**Calculated density of states near the Fermi level and maximum atomic spin moment of point defects in crystals that contain aluminium**

Listed here are density of states near the Fermi level and maximum atomic spin moment for 10 point defects in crystals that contain aluminium. They were obtained from calculations with VASP 6.6.1 at the r2SCAN level. The calculations were performed on structures previously relaxed with PBEsol.

| crystal | crystal structure | defect | DOS within 0.4 eV of the Fermi level (states/eV per atom) | max. spin moment of an atom (μB) |
|---|---|---|---|---|
| NbAl3 | I4/mmm | 20% Mn | 0.2 | 2.81 |
| VAl3 | I4/mmm | 20% Cr | 0.3 | 2.01 |
| Al4Co2NiIr | Pmm2 | Co-on-Ni antisite, cell of 32 atoms | 0.3 | 0.85 |
| MnAlGe | P4/nmm | Mn-on-Al antisite, cell of 24 atoms | 0.4 | 3.77 |
| Mn2AlB2 | Cmmm | 25% C | 0.4 | 1.72 |
| Al2CoNi | P2/m | Zn-doped, cell of 32 atoms | 0.5 | 1.08 |
| AlNi3 | Cu3Au type | 25% Ge | 0.6 | 0.28 |
| Mn3AlC | Pm-3m | 25% B | 0.7 | 2.42 |
| AlFe3 | Fm-3m | 25% Sn | 0.7 | 2.63 |
| Al4Co3Ni2Ru3 | P2/m | 16.7% Pd | 0.8 | 1.43 |

The maximum atomic spin moment and the density of states near the Fermi level show no consistent trend with respect to each other here. For the 4 crystals in the table that contain nickel, the maximum atomic spin moment averages 0.91 μB. The remaining crystals average 2.56 μB. At the upper end of the maximum atomic spin moment range is the Mn-on-Al antisite in MnAlGe with 3.77 μB. At the lower end is AlNi3 with 25% Ge with 0.28 μB.